## Calculated surface energy and mean nearest-neighbour distance of films with (11-20) faces

For 15 films with (11-20) faces, the surface energy and mean nearest-neighbour distance were calculated with PET-OMat-S, using UPET 0.3.1, and are listed below.

```
crystal           crystal structure    film  surface energy (J/m²)  mean nearest-neighbour distance (Å)
NbN(11-20)                  WC type   8.8 Å                   2.71                                2.158
HfNbCN(11-20)                   R3m   8.0 Å                   2.67                                2.141
CoRh(11-20)                    R-3m   6.6 Å                   2.25                                2.509
Ni2Pd(11-20)                  P-3m1   3.9 Å                   1.87                                2.414
NbGe2(11-20)                 P6_222  10.7 Å                   1.46                                2.663
SiGePbC(11-20)                 P3m1   3.8 Å                   0.63                                2.037
Li4SeS(11-20)                  R-3m   8.3 Å                   0.44                                2.431
AlGa2B2P5(11-20)                R3m   3.6 Å                   0.42                                2.082
Si2GeC(11-20)                  P3m1   6.8 Å                   0.36                                2.004
ZnTe(11-20)                wurtzite   6.4 Å                   0.21                                2.619
Zn3Hg2S5(11-20)                 R3m   7.8 Å                   0.20                                2.360
ZnCdSeS(11-20)                  R3m  10.0 Å                   0.19                                2.453
CsMgCl3(11-20)             P6_3/mmc   7.5 Å                   0.13                                2.696
CdPbTeS(11-20)                  R3m   6.3 Å                   0.12                                2.696
Ge3C(11-20)                   P-6m2   9.1 Å                  −0.10                                2.122
```

Within this table, knowing the surface energy of a crystal does not indicate its mean nearest-neighbour distance.